## Calculated change in volume per atom and distance to the site's neighbours for tantalum-doped crystals

The change in volume per atom and distance to the site's neighbours of 13 tantalum-doped crystals are tabulated below. I obtained them from calculations with PET-OMat-S, carried out in UPET 0.3.1.

| crystal | crystal structure | defect | change in volume (%) | mean distance to neighbours (Å) |
|---|---|---|---|---|
| Zr3GeO8 | I-42m | Ta-doped, cell of 24 atoms | −1.231 | 1.9432 |
| HfWO5 | Pmma | Ta-doped, cell of 28 atoms | 1.062 | 1.9801 |
| SrTiO3 | I4/mcm | Ta-doped, cell of 40 atoms | 1.242 | 1.9913 |
| Zr3VN4 | Pm-3m | Ta-doped, cell of 32 atoms | 0.541 | 2.2507 |
| Hf4C3N | Pm-3m | Ta-doped, cell of 32 atoms | −0.741 | 2.2690 |
| Hf4CN3 | Cmmm | Ta-doped, cell of 32 atoms | −0.569 | 2.2692 |
| ZrC | rock salt | Ta-doped, cell of 32 atoms | −1.043 | 2.2877 |
| NbTl3Se4 | I-43m | Ta-doped, cell of 32 atoms | 0.197 | 2.4204 |
| ThWB4 | Cmmm | Ta-doped, cell of 24 atoms | 0.705 | 2.4673 |
| Fe | bcc | Ta-doped, cell of 32 atoms | 2.035 | 2.5276 |
| Si2Ge3Sn | Imm2 | Ta-doped, cell of 30 atoms | −0.806 | 2.5625 |
| TiVSiGe | Pmm2 | Ta-doped, cell of 32 atoms | 0.447 | 2.8142 |
| ZrGa3 | I4/mmm | Ta-doped, cell of 36 atoms | −1.131 | 2.8995 |

Knowing the change in volume per atom of a crystal in this set tells me little about its distance to the site's neighbours.